# Data brief on crystals of space group I-4: maximum zone-centre phonon frequency without LO shift, band gap, minimum optical phonon frequency and elastic constant C13

For 10 crystals of space group I-4, I give the maximum zone-centre phonon frequency without LO shift, band gap, minimum optical phonon frequency and elastic constant C13 below. These are calculated values, obtained with r2SCAN as implemented in the unnamed code.

| crystal | max. phonon at Γ, no LO shift (cm⁻¹) | band gap (eV) | min. optical phonon at Γ (cm⁻¹) | C13 (GPa) |
|---|---|---|---|---|
| AlPO4 | 1117.17 | 6.500 | 126.15 | 15 |
| BeTeO4 | 845.28 | 3.507 | 157.49 | 20 |
| GaPO4 | 1063.37 | 5.574 | 138.62 | 23 |
| BeSeO4 | 906.13 | 5.191 | 178.21 | 29 |
| Li2CdSiSe4 | 411.03 | 2.936 | 59.12 | 32 |
| ZnAlGaSe4 | 367.16 | 2.545 | 82.85 | 35 |
| BPO4 | 1127.74 | 8.261 | 238.28 | 51 |
| In5AsP4 | 337.52 | 0.835 | 71.08 | 52 |
| Ga5AsP4 | 388.65 | 1.806 | 110.62 | 58 |
| Al5AsN4 | 674.23 | 2.379 | 208.55 | 129 |

The elastic constant C13 is highest for Al5AsN4 and lowest for AlPO4, at 129 GPa and 15 GPa respectively. Crystals with a larger band gap mostly have a lower elastic constant C13, though not in every case. I note an exception in BPO4 and BeTeO4. The band gap is 8.261 eV for BPO4 and 3.507 eV for BeTeO4, and the elastic constant C13 is 51 GPa and 20 GPa, so the elastic constant C13 of BPO4 is higher. Replacing one element by the next in its group does not move the elastic constant C13 in a single direction: BPO4 51 GPa, AlPO4 15 GPa, GaPO4 23 GPa. Averaged over the 3 crystals that contain arsenic, the elastic constant C13 is 80 GPa, against 29 GPa for the rest.